## Computed values for crystals that contain sulfur: volume per atom, density and formation energy

The table below gives the volume per atom, density and formation energy of 11 crystals that contain sulfur, calculated with PET-MAD-S 1.6 in UPET 0.3.1. The mean atomic mass is not a calculated result but follows from the formula.

```
crystal             mean atomic mass (u)  volume per atom (Å³)  density (g/cm³)  formation energy (eV/atom)
BaSr2Sc2S6 (I4mm)                   54.1                 26.26              3.4                       -2.32
LiGaS2 (I-42d)                      35.2                 20.00              2.9                       -1.22
BaCu2S2 (I4/mmm)                    65.7                 19.01              5.7                       -1.15
Zn3Cd3SeS5 (Pmm2)                   64.4                 18.69              5.7                       -0.68
GaIn3S4 (Cmmm)                      67.8                 21.89              5.1                       -0.56
CdSnS2 (P4/mmm)                     73.8                 22.37              5.5                       -0.55
In2TeS (Pmn2_1)                     97.3                 29.31              5.5                       -0.53
Sn3Se2S (Cmcm)                      91.0                 27.08              5.6                       -0.42
Hg3Pb3Se4S2 (P4mm)                 133.6                 26.07              8.5                       -0.37
GeSn4Te3S2 (I4mm)                   99.4                 28.91              5.7                       -0.24
SnS (P4_2/mmc)                      75.4                 26.36              4.7                       -0.14
```

Crystals with a higher mean atomic mass tend to have a higher formation energy as well. One departure from the tendency involves In2TeS and SnS. Although In2TeS has the higher mean atomic mass of the two, at 97.3 u against 75.4 u, its formation energy of -0.53 eV/atom is lower than the -0.14 eV/atom of SnS. The values of formation energy span the interval between BaSr2Sc2S6, with -2.32 eV/atom, and SnS, with -0.14 eV/atom.